# Calculated values of maximum zone-centre phonon frequency without LO shift, band gap, density and volume per atom for crystals of space group R3m

For 16 crystals of space group R3m, the maximum zone-centre phonon frequency without LO shift, band gap, density and volume per atom were calculated with PBE, using VASP. The results are collected in the following table.

| crystal | max. phonon at Γ, no LO shift (cm⁻¹) | band gap (eV) | density (g/cm³) | volume per atom (Å³) |
|---|---|---|---|---|
| Zr2Co2BiSb | 238 | 1.0 | 8.97 | 19.5 |
| MgHg4S5 | 338 | 0.0 | 6.26 | 26.2 |
| ZnCdO2 | 513 | 0.0 | 5.96 | 14.6 |
| In2AsN | 455 | 0.0 | 5.95 | 22.2 |
| GeSe | 155 | 0.5 | 5.32 | 23.7 |
| In4As3P | 295 | 0.0 | 5.15 | 28.8 |
| YSc3GaN5 | 624 | 0.4 | 5.11 | 11.8 |
| SrSnO2 | 476 | 1.9 | 5.09 | 19.4 |
| VGaC2 | 778 | 0.5 | 4.92 | 12.2 |
| Al2Ga2InSb5 | 310 | 0.0 | 4.86 | 31.4 |
| Al2Ga3Sb3As2 | 340 | 0.0 | 4.73 | 27.3 |
| Si3SnC4 | 889 | 0.6 | 4.38 | 11.9 |
| Al2In3As2P3 | 419 | 0.5 | 4.22 | 25.3 |
| MnCdS2 | 292 | 0.5 | 3.99 | 24.1 |
| AlAsPN | 638 | 0.2 | 3.61 | 16.9 |
| LiBS2 | 927 | 1.1 | 2.22 | 15.3 |

Crystals with a higher maximum zone-centre phonon frequency without LO shift tended to have a smaller volume per atom. One exception was Al2Ga3Sb3As2: its maximum zone-centre phonon frequency without LO shift was higher than that of Zr2Co2BiSb (340 cm⁻¹ against 238 cm⁻¹), yet its volume per atom, 27.3 Å³, was larger than the 19.5 Å³ of Zr2Co2BiSb. Among the crystals of the table, LiBS2 had the highest maximum zone-centre phonon frequency without LO shift, at 927 cm⁻¹, and GeSe the lowest, at 155 cm⁻¹. Averaged over the 3 crystals that contain antimony, the maximum zone-centre phonon frequency without LO shift came to 296 cm⁻¹, against 523 cm⁻¹ for the remaining crystals. The volumes from PBE were expected to be slightly larger than measured, and the densities correspondingly slightly smaller. Such calculations left open whether all these crystals could be made. Some of them had never existed except on paper.